# Mean nearest-neighbour distance and energy above the bulk of sheets that contain hafnium

Using UPET with PET-OMat-S+D3(BJ), the mean nearest-neighbour distance and energy above the bulk were calculated for 15 sheets that contain hafnium. The table shows the results.

| crystal | form | mean nearest-neighbour distance (Å) | energy above the bulk (J/m²) |
|---|---|---|---|
| HfPtS4 | single layer | 2.443 | 0.45 |
| Hf2TiS6 | 2 layers | 2.475 | 0.44 |
| Hf3TiS8 | 2 layers | 2.490 | 0.44 |
| ZrHfS4 | 2 layers | 2.542 | 0.43 |
| ZrHfSeS3 | 2 layers | 2.562 | 0.43 |
| HfSeS | 2 layers | 2.583 | 0.42 |
| Hf3Se5S | single layer | 2.624 | 0.41 |
| Zr2Hf3SeS9 | single layer | 2.552 | 0.40 |
| HfIN | 3 layers | 2.440 | 0.39 |
| Zr2HfSnS8 | single layer | 2.543 | 0.38 |
| ZrHfP2Cl2 | single layer | 2.563 | 0.37 |
| Hf2SnSe3S3 | single layer | 2.594 | 0.37 |
| ZrHfSn2S8 | single layer | 2.542 | 0.35 |
| HfSn2S6 | single layer | 2.570 | 0.33 |
| ZrHfN2Cl2 | single layer | 2.322 | 0.28 |

For these crystals, the energy above the bulk does not follow the mean nearest-neighbour distance in any clear way. Of all the crystals listed, Hf3Se5S has the largest mean nearest-neighbour distance (2.624 Å) and ZrHfN2Cl2 the smallest (2.322 Å).